Crystals of space group Cm: formation energies

Below are formation energies for 10 crystals of space group Cm. The values come from PBEsol calculations run in GPAW. Mean atomic mass is a property of the formula, not a result of these runs.

```json
[
  {"crystal": "Bi3SbTe5Se", "formation energy (eV/atom)": -0.2009, "mean atomic mass (u)": 147},
  {"crystal": "Ge2BiSbSe5", "formation energy (eV/atom)": -0.2442, "mean atomic mass (u)": 97},
  {"crystal": "MgZn3Te4", "formation energy (eV/atom)": -0.4863, "mean atomic mass (u)": 91},
  {"crystal": "ZrGePb2N4", "formation energy (eV/atom)": -0.3051, "mean atomic mass (u)": 79},
  {"crystal": "Zn4Be2Te2Se3S", "formation energy (eV/atom)": -0.5551, "mean atomic mass (u)": 67},
  {"crystal": "TaNbV2P4", "formation energy (eV/atom)": -0.9600, "mean atomic mass (u)": 62},
  {"crystal": "Si3Ge4Sn", "formation energy (eV/atom)": 0.0586, "mean atomic mass (u)": 62},
  {"crystal": "Ba3Al2SnO8", "formation energy (eV/atom)": -2.5500, "mean atomic mass (u)": 51},
  {"crystal": "Ti3TaAl8", "formation energy (eV/atom)": -0.3922, "mean atomic mass (u)": 45},
  {"crystal": "B4C", "formation energy (eV/atom)": -0.1075, "mean atomic mass (u)": 11}
]
```

Si3Ge4Sn has the highest formation energy in the table, 0.0586 eV/atom. Ba3Al2SnO8 has the lowest, -2.5500 eV/atom. Here the mean atomic mass varies without a clear connection to the formation energy.